# Crystals of space group Pm-3m: bulk modulus, mean nearest-neighbour distance, density and Young's modulus

The table below lists the bulk modulus, mean nearest-neighbour distance, density and Young's modulus of 11 crystals of space group Pm-3m, calculated with PET-OMAD-S in UPET.

```
crystal   bulk modulus (GPa)  mean nearest-neighbour distance (Å)  density (g/cm³)  Young's modulus (GPa)
TaO                   269.38                                 2.09             13.4                  376.6
HfNb3C4               264.07                                 2.24              9.3                  383.1
Co3NiSi8              182.98                                 2.30              5.1                  213.8
Lu4Se3S                85.84                                 2.76              9.6                   47.5
Y3PbS4                 85.16                                 2.79              5.8                   78.6
Sn4AsP3                76.30                                 2.78              6.2                  102.2
LaPb3S4                59.52                                 2.95              7.2                   48.5
Na8SO3                 41.36                                 2.49              2.2                   59.9
Rb3KF4                 29.88                                 2.78              3.6                   38.7
Cs3KBr4                12.77                                 3.54              3.6                   15.4
Rb4I3F                 12.14                                 3.54              3.5                   16.4
```

- On the whole, the Young's modulus follows the bulk modulus, with a higher bulk modulus usually accompanied by a higher Young's modulus.
- This does not hold for Lu4Se3S and Sn4AsP3. The bulk modulus of Lu4Se3S is higher (85.84 GPa against 76.30 GPa), while its Young's modulus is lower (47.5 GPa against 102.2 GPa).
- At 383.1 GPa, the Young's modulus of HfNb3C4 is the highest in the table, while Cs3KBr4 has the lowest, 15.4 GPa.